Listed below are 12 films with (110) faces with their work function, density of states near the Fermi level, maximum atomic spin moment and surface energy. All values were computed with PBEsol using Quantum ESPRESSO.

\begin{tabular}{lrrrrrr}
\hline
crystal & crystal structure & film & work function (eV) & DOS within 0.2 eV of the Fermi level (states/eV per atom) & max. spin moment of an atom (μB) & surface energy (J/m²) \\
\hline
ZrCrN2(110) & P4/mmm & 4.4 Å & 2.8 & 0.464 & 1.94 & 1.3 \\
CoAg2Sn(110) & F-43m & 4.5 Å & 4.4 & 1.134 & 1.26 & 0.9 \\
VNiP(110) & half-Heusler & 7.6 Å & 4.6 & 1.113 & 1.52 & 1.6 \\
Co(110) & fcc & 6.1 Å & 4.6 & 1.185 & 1.89 & 2.9 \\
AlCoCuW(110) & P4mm & 7.9 Å & 4.6 & 0.839 & 0.94 & 2.4 \\
Al2CoCu(110) & P4/mmm & 4.0 Å & 4.7 & 0.760 & 0.60 & 1.9 \\
FeCo2Ni(110) & P4/mmm & 6.9 Å & 4.7 & 1.184 & 2.90 & 2.8 \\
MnCo(110) & CsCl type & 9.9 Å & 4.8 & 1.192 & 3.06 & 2.8 \\
CoSi2(110) & P4/mmm & 3.8 Å & 4.9 & 0.643 & 0.00 & 1.7 \\
BeCoNiGe(110) & F-43m & 7.7 Å & 5.0 & 0.451 & 0.00 & 1.6 \\
Fe(110) & bcc & 5.9 Å & 5.1 & 1.070 & 2.58 & 2.9 \\
CoNi2Pt3(110) & P4/mmm & 3.8 Å & 5.5 & 1.463 & 2.10 & 2.5 \\
\hline
\end{tabular}

CoNi2Pt3(110) has the highest density of states near the Fermi level in the table, 1.463 states/eV per atom. The lowest is that of BeCoNiGe(110), 0.451 states/eV per atom. Crystals with a higher density of states near the Fermi level tend to have a larger maximum atomic spin moment. An exception is CoAg2Sn(110): its density of states near the Fermi level is higher than that of ZrCrN2(110) (1.134 states/eV per atom against 0.464 states/eV per atom), yet its maximum atomic spin moment is smaller (1.26 μB against 1.94 μB).